## Results for films with (11-20) faces: electron affinity and ionisation energy

In the table I have put together the electron affinity and ionisation energy of 10 films with (11-20) faces. I calculated every value myself in GPAW at the HSE06@PBE level. The atomic positions and cell shapes come from a relaxation that I had done before with r2SCAN.

| crystal | crystal structure | film | electron affinity (eV) | ionisation energy (eV) |
|---|---|---|---|---|
| ZnHgSeS(11-20) | P3m1 | 4.1 Å | 3.63 | 6.7 |
| CdSe(11-20) | wurtzite | 8.6 Å | 4.09 | 6.4 |
| Zn2TeS(11-20) | R3m | 8.1 Å | 3.32 | 6.0 |
| Li2HCl(11-20) | R-3m | 8.3 Å | 1.42 | 6.0 |
| GaP(11-20) | wurtzite | 7.7 Å | 3.51 | 6.0 |
| SiGe(11-20) | wurtzite | 3.9 Å, H-capped | 2.17 | 5.9 |
| RbYS2(11-20) | R-3m | 4.1 Å | 1.85 | 5.9 |
| SiC(11-20) | wurtzite | 7.7 Å, H-capped | 1.70 | 5.7 |
| Tl3AsSe3(11-20) | R3m | 9.8 Å | 3.26 | 5.1 |
| Cs4CdAsP(11-20) | R3m | 6.2 Å | 1.13 | 2.0 |

In general I found that a larger electron affinity goes together with a higher ionisation energy, but not in every case. I noticed at least one case that does not fit. With 3.26 eV, the electron affinity of Tl3AsSe3(11-20) is larger than the 1.42 eV of Li2HCl(11-20), but the ionisation energy of Tl3AsSe3(11-20) is lower, at 5.1 eV against 6.0 eV. I found the highest ionisation energy for ZnHgSeS(11-20), at 6.7 eV, while the lowest belongs to Cs4CdAsP(11-20), at 2.0 eV.